Minimum direct gap, mean nearest-neighbour distance and density of crystals of space group I4/mmm

This file holds minimum direct gap, mean nearest-neighbour distance and density for 7 crystals of space group I4/mmm. The values come from LDA calculations run in GPAW 26.7.0. The column for mean atomic mass is taken from the formula. No calculation was needed for it.

| crystal | minimum direct gap (eV) | mean nearest-neighbour distance (Å) | density (g/cm³) | mean atomic mass (u) |
|---|---|---|---|---|
| Bi2SeO2 | 1.5 | 2.48 | 9.941 | 105.8 |
| Al2Os | 1.2 | 2.59 | 10.018 | 81.4 |
| Zr2N2O | 1.9 | 2.01 | 4.431 | 45.3 |
| Ca2GeO4 | 3.9 | 1.96 | 4.541 | 31.0 |
| CaC2 | 2.1 | 1.67 | 2.389 | 21.4 |
| Li2PdH4 | 2.0 | 1.78 | 3.382 | 17.8 |
| MgC2 | 3.3 | 1.55 | 2.321 | 16.1 |

Sorting by density roughly sorts by mean nearest-neighbour distance too. Crystals with a higher density mostly have a larger mean nearest-neighbour distance. Ca2GeO4 is an exception. Its density is higher than that of Zr2N2O (4.541 g/cm³ against 4.431 g/cm³). Yet its mean nearest-neighbour distance is smaller: 1.96 Å against 2.01 Å. The largest mean nearest-neighbour distance belongs to Al2Os (2.59 Å). The smallest mean nearest-neighbour distance belongs to MgC2 (1.55 Å).